Listed below are 9 sodium-doped crystals, each with its distance to the site's neighbours, density of states near the Fermi level and substitution energy, all calculated with HSE06 as implemented in the unnamed code.

| crystal | crystal structure | defect | mean distance to neighbours (Å) | DOS within 0.4 eV of the Fermi level (states/eV per atom) | substitution energy (eV) |
|---|---|---|---|---|---|
| Au5Sn | R32 | Na-doped, cell of 24 atoms | 2.95 | 0.226 | -0.57 |
| ZrHfSn | P-62m | Na-doped, cell of 27 atoms | 2.81 | 0.471 | 1.75 |
| W | bcc | Na-doped, cell of 32 atoms | 2.78 | 0.323 | 4.35 |
| WSi2 | I4/mmm | Na-doped, cell of 48 atoms | 2.66 | 0.101 | 4.73 |
| Sr6TaO8 | Fm-3m | Na-doped, cell of 30 atoms | 2.61 | 0.143 | -0.10 |
| Sc2C | CdI2 type | Na-doped, cell of 27 atoms | 2.58 | 0.482 | 2.49 |
| HfC | rock salt | Na-doped, cell of 32 atoms | 2.44 | 0.210 | 8.17 |
| MoN | P6_3mc | Na-doped, cell of 32 atoms | 2.22 | 0.268 | 1.66 |
| RuO2 | P4_2/mnm | Na-doped, cell of 24 atoms | 2.19 | 0.260 | 1.52 |

In these data, knowledge of the distance to the site's neighbours gives little indication of the substitution energy. Within this set, the largest distance to the site's neighbours belongs to Na-doped Au5Sn (2.95 Å), while the smallest distance to the site's neighbours is found for Na-doped RuO2 (2.19 Å).

The energies quoted refer to neutral defects and to exchange of atoms with the pure elements.